Here are calculated values for 12 crystals that contain oxygen, covering band gap and mean nearest-neighbour distance, obtained with PBE+rVV10L using VASP.

```
crystal                    band gap (eV)  mean nearest-neighbour distance (Å)
InWO3 (cubic perovskite)           0.000                               2.1655
Hf2N2O (Cmc2_1)                    3.220                               1.9826
SrTiO3 (P4mm)                      1.806                               2.0852
SnPbO3 (cubic perovskite)          1.149                               2.2248
Cd2WMoO8 (P2)                      2.483                               1.9056
TiSiO4 (F-43m)                     4.018                               1.6607
HgO (P3_121)                       1.167                               2.0739
TiTeO (P3m1)                       0.000                               2.2801
ZrTiO4 (Pc)                        2.859                               1.9218
SrTiO3 (R3m)                       1.990                               2.0685
KScHf2O6 (P4/mmm)                  1.771                               2.1781
CrO3 (Ama2)                        1.985                               1.6273
```

On the whole, a larger mean nearest-neighbour distance goes along with a smaller band gap in this set. One pair that goes against the trend is Hf2N2O and CrO3. The mean nearest-neighbour distance is 1.9826 Å for Hf2N2O and 1.6273 Å for CrO3, while the band gap is 3.220 eV and 1.985 eV, so the band gap of Hf2N2O is larger despite its larger mean nearest-neighbour distance. InWO3 and KScHf2O6 have nearly the same mean nearest-neighbour distance (2.1655 Å and 2.1781 Å), yet their band gap differs clearly, at 0.000 eV and 1.771 eV.